# Formation energy and band gap, computed for crystals that contain indium

Values of formation energy and band gap for 6 crystals that contain indium are given below. They were computed with the unnamed code using PBEsol. The mean atomic mass listed for each crystal follows directly from its formula.

| crystal | formation energy (eV/atom) | mean atomic mass (u) | band gap (eV) |
|---|---|---|---|
| InAgSeS (P3m1) | -0.353 | 83.43 | 0.00 |
| InAu2Sn (P-6m2) | -0.230 | 156.87 | 0.00 |
| In2Au2PdSb (R3m) | -0.150 | 141.96 | 0.00 |
| Y3Sc4InN8 (Pmmm) | -1.621 | 42.09 | 0.18 |
| InP (R-3m) | -0.110 | 72.90 | 0.51 |
| Sr2NbInO6 (Fm-3m) | -2.653 | 47.90 | 3.73 |

In most cases, the higher the mean atomic mass, the smaller the band gap. One exception: mean atomic mass is 72.90 u for InP and 42.09 u for Y3Sc4InN8, while band gap is 0.51 eV for InP and 0.18 eV for Y3Sc4InN8, so the band gap of InP is larger despite its higher mean atomic mass.